### Density and band gap of crystals of space group P4/mmm that contain oxygen

I ran LDA calculations in GPAW for 11 crystals of space group P4/mmm that contain oxygen, and the table collects the resulting density and band gap. Unlike the other columns, the mean atomic mass does not depend on the calculations. It is given by the formula.

```
crystal,mean atomic mass (u),density (g/cm³),band gap (eV)
TiPbSO2,63.83,7.22,0.000
BaZr2PbO6,62.30,7.41,3.337
Sr2InSbO6,50.78,6.41,0.194
MgO,20.15,2.18,1.867
TaAlSn2O6,54.13,7.73,1.002
Ba2HfPbO6,75.63,8.64,0.656
BaSrPb2O6,73.53,8.23,0.000
Ba5SrSnPbO2,113.22,6.27,0.000
Ba6SnPbO2,118.19,6.36,0.000
LuYAl2O6,41.38,7.14,2.889
Ba2CaPbO,107.59,6.38,0.000
```

The density is highest for Ba2HfPbO6, with 8.64 g/cm³, and lowest for MgO, with 2.18 g/cm³. The density does not say much about the band gap here. The two do not follow any clear pattern.

Keep in mind that LDA usually gives band gaps smaller than measured values. As is usual for LDA, the volumes here are probably slightly too small and the densities slightly too high. It is worth remembering that a calculation of this type cannot say whether a crystal can be made. Some of the ones listed here exist only on paper.